The table lists 9 crystals with the wurtzite structure with their elastic constant C13, elastic constant C33, mean nearest-neighbour distance and transverse speed of sound, calculated with PBE in Quantum ESPRESSO 7.5.

| crystal | C13 (GPa) | C33 (GPa) | mean nearest-neighbour distance (Å) | transverse speed of sound (km/s) |
|---|---|---|---|---|
| LiI | 10.02 | 23 | 2.79 | 1.3 |
| CdTe | 22.51 | 62 | 2.87 | 1.5 |
| MgSe | 31.72 | 69 | 2.59 | 2.2 |
| HgSe | 28.24 | 71 | 2.71 | 1.3 |
| MgS | 39.36 | 80 | 2.46 | 3.1 |
| CdS | 37.61 | 85 | 2.57 | 1.9 |
| AlP | 40.64 | 169 | 2.38 | 4.5 |
| GaP | 30.47 | 174 | 2.38 | 3.5 |
| BeS | 35.94 | 214 | 2.11 | 5.3 |

Crystals with a larger mean nearest-neighbour distance mostly have a lower elastic constant C33. The tendency does not hold for CdTe and LiI. Although CdTe has the larger mean nearest-neighbour distance, 2.87 Å compared with 2.79 Å, its elastic constant C33 of 62 GPa is higher than the 23 GPa of LiI. Among these crystals, BeS has the smallest mean nearest-neighbour distance, 2.11 Å, while that of CdTe is largest, 2.87 Å.